Listed here are 12 crystals of space group P-3m1 together with their transverse speed of sound, elastic constant C33 and formation energy, which were obtained from PET-OMAD-S calculations in UPET.

| crystal | transverse speed of sound (km/s) | C33 (GPa) | formation energy (eV/atom) |
|---|---|---|---|
| ZrNb2MoN4 | 4.46 | 644 | -1.101 |
| Sc2GaN3 | 4.44 | 401 | -1.440 |
| WMoN2 | 4.01 | 683 | -0.512 |
| ScGaInN3 | 3.88 | 380 | -0.672 |
| Ta5VC6 | 3.50 | 453 | -0.648 |
| Mg2SnS3 | 3.33 | 126 | -1.107 |
| ScNbTe2 | 2.80 | 180 | -0.669 |
| Mg3As2 | 2.63 | 86 | -0.609 |
| Y3Mg2Al | 2.58 | 109 | -0.221 |
| Mg3Sb2 | 2.17 | 75 | -0.384 |
| BaCd2As2 | 2.02 | 75 | -0.624 |
| Mg3Bi2 | 1.66 | 62 | -0.242 |

Crystals with a higher formation energy tend to have a lower transverse speed of sound. Compared with ScNbTe2, WMoN2 has a higher formation energy (-0.512 eV/atom vs. -0.669 eV/atom) and still a higher transverse speed of sound (4.01 km/s vs. 2.80 km/s), contrary to the trend. Likewise, ScGaInN3 shows the higher formation energy when compared with Mg2SnS3 (-0.672 eV/atom and -1.107 eV/atom, respectively), but its transverse speed of sound is higher (3.88 km/s against 3.33 km/s).